### Volume per atom and density for crystals that contain mercury

For 16 crystals that contain mercury, the volume per atom and density were calculated with PBE+D3(BJ) in VASP 6.6.1. The values are given below. The column of mean atomic mass was obtained from the formula alone.

```
crystal             mean atomic mass (u)  volume per atom (Å³)  density (g/cm³)
HgH4C4N2Cl2 (P-1)                     27                 13.33              3.4
HgH4C4N2Cl2 (C2/m)                    27                 13.36              3.4
HgF2 (fluorite)                       80                 14.75              9.0
HgC2S2N2 (C2/m)                       45                 19.66              3.8
HgS (rock salt)                      116                 20.80              9.3
HgSe (P3_121)                        140                 23.51              9.9
HgS (P3_221)                         116                 23.81              8.1
YHg (CsCl type)                      145                 24.89              9.7
HgS (zinc blende)                    116                 26.00              7.4
Rb2HgHF2 (P4/mmm)                     68                 26.04              4.4
HgTe (rock salt)                     164                 27.65              9.9
HgTe (P4/nmm)                        164                 28.70              9.5
HgTe (P3_221)                        164                 30.33              9.0
HgTe (P3_121)                        164                 30.34              9.0
HgTe (zinc blende)                   164                 35.17              7.7
HgI2 (P4_2/nmc)                      151                 40.25              6.2
```

As a rule, the density rises with the mean atomic mass in this table. An exception is HgTe (P3_221): its mean atomic mass is higher than that of HgSe (164 u against 140 u), yet its density is lower (9.0 g/cm³ against 9.9 g/cm³). The lower density of HgTe (P3_221) compared with HgSe, despite its heavier atoms, follows from the volume per atom, which is 30.33 Å³ for HgTe (P3_221) against 23.51 Å³ for HgSe. Density being mean atomic mass divided by volume per atom, this explains it. The 3 crystals that contain carbon have a mean density of 3.5 g/cm³, the others one of 8.4 g/cm³.